For 8 crystals of space group P4/mmm we compute the density, effective electron mass and lattice parameter a with PW91, using VASP 6.6.1, and collect the results in the table below.

\begin{tabular}{lrrr}
\hline
crystal & density (g/cm³) & electron mass (mₑ) & a (Å) \\
\hline
ScInN2 & 6.3 & 0.094 & 3.254 \\
MgZnO2 & 5.1 & 0.229 & 3.037 \\
ScAlN2 & 4.1 & 0.237 & 3.061 \\
Mg2ScNbO6 & 3.6 & 0.295 & 3.989 \\
Sr2ScNbO6 & 4.9 & 0.424 & 4.088 \\
BaCaHf2O6 & 7.3 & 0.490 & 4.150 \\
LaYSc2O6 & 5.2 & 0.710 & 4.043 \\
LaLu2YO6 & 7.5 & 1.027 & 4.201 \\
\hline
\end{tabular}

- On the whole, the effective electron mass grows with the lattice parameter a, although the trend admits exceptions.
- Compare ScInN2 with MgZnO2. The lattice parameter a of ScInN2 is larger (3.254 Å against 3.037 Å), while its effective electron mass is smaller (0.094 mₑ against 0.229 mₑ).
- For the effective electron mass, LaLu2YO6 marks the upper end of the table at 1.027 mₑ, and ScInN2 marks the lower end at 0.094 mₑ.